# Crystals that contain sulfur compared by effective electron mass and band gap

For 18 crystals that contain sulfur, we calculated the effective electron mass and band gap with WC, using SIESTA 5.4.2, and collect the results here.

<table>
<tr><th>crystal</th><th>electron mass (mₑ)</th><th>band gap (eV)</th></tr>
<tr><td>Zn6Te3Se2S (P31m)</td><td>0.116</td><td>0.6</td></tr>
<tr><td>AlInS3 (R-3)</td><td>0.125</td><td>1.3</td></tr>
<tr><td>MgCd3S4 (Amm2)</td><td>0.154</td><td>1.5</td></tr>
<tr><td>AlGaAg2S4 (I-4)</td><td>0.181</td><td>1.5</td></tr>
<tr><td>Mg5HgSe2S4 (P3m1)</td><td>0.197</td><td>1.4</td></tr>
<tr><td>Ga2CdS4 (I-4)</td><td>0.205</td><td>2.2</td></tr>
<tr><td>Mg8Se3S5 (P3m1)</td><td>0.229</td><td>2.6</td></tr>
<tr><td>ScCdS2Cl (P2/m)</td><td>0.273</td><td>1.0</td></tr>
<tr><td>K2Li2TeS (Imma)</td><td>0.279</td><td>2.7</td></tr>
<tr><td>MgS3 (P-42_1m)</td><td>0.310</td><td>1.4</td></tr>
<tr><td>SnPbSeS (R3m)</td><td>0.363</td><td>0.4</td></tr>
<tr><td>NaLiS2 (P6_3/mmc)</td><td>0.382</td><td>0.8</td></tr>
<tr><td>ZnPbSeS (R3m)</td><td>0.431</td><td>0.4</td></tr>
<tr><td>CaZnS2 (Pmmn)</td><td>0.464</td><td>2.3</td></tr>
<tr><td>Ca2SO (Pmma)</td><td>0.475</td><td>0.8</td></tr>
<tr><td>Na2SO4 (Fddd)</td><td>0.513</td><td>5.0</td></tr>
<tr><td>CsRbSCl6 (P4_2/mmc)</td><td>0.590</td><td>2.1</td></tr>
<tr><td>TiCu2HgS4 (I-42m)</td><td>0.673</td><td>0.5</td></tr>
</table>

In this table, effective electron mass and band gap show no clear relation.